Calculated pair interaction energy and gap between filled and empty levels: point defects in crystals that contain nitrogen

Below are pair interaction energy and gap between filled and empty levels for 6 point defects in crystals that contain nitrogen. The values were computed with PBEsol, using the unnamed code.

```
crystal    crystal structure                                       defect  pair interaction energy, negative for attraction (eV)  gap between filled and empty levels (eV)
Y2Sc2InN5                R3m     far pair of Si dopants, cell of 30 atoms                                                   -0.8                                     0.000
NbN                   I4_1md     far pair of Hf dopants, cell of 36 atoms                                                    0.0                                     0.000
MgGeN2                Pna2_1      far pair of S dopants, cell of 32 atoms                                                   -0.4                                     0.000
Si2N2O                Cmc2_1     far pair of Nb dopants, cell of 40 atoms                                                   -0.4                                     0.250
GaN              zinc blende  middle pair of Se dopants, cell of 32 atoms                                                   -1.3                                     1.167
MgCN2                   R-3m  middle pair of Ge dopants, cell of 64 atoms                                                   -2.4                                     1.234
```

In most cases, the higher the pair interaction energy, the smaller the gap between filled and empty levels. One exception: Si2N2O (far pair of Nb dopants), with pair interaction energy -0.4 eV, has a gap between filled and empty levels of 0.250 eV, while Y2Sc2InN5 (far pair of Si dopants), with pair interaction energy -0.8 eV, has 0.000 eV. So Si2N2O (far pair of Nb dopants) has the higher pair interaction energy but its gap between filled and empty levels is larger. The highest pair interaction energy belongs to NbN (far pair of Hf dopants), at 0.0 eV. The lowest belongs to MgCN2 (middle pair of Ge dopants), at -2.4 eV.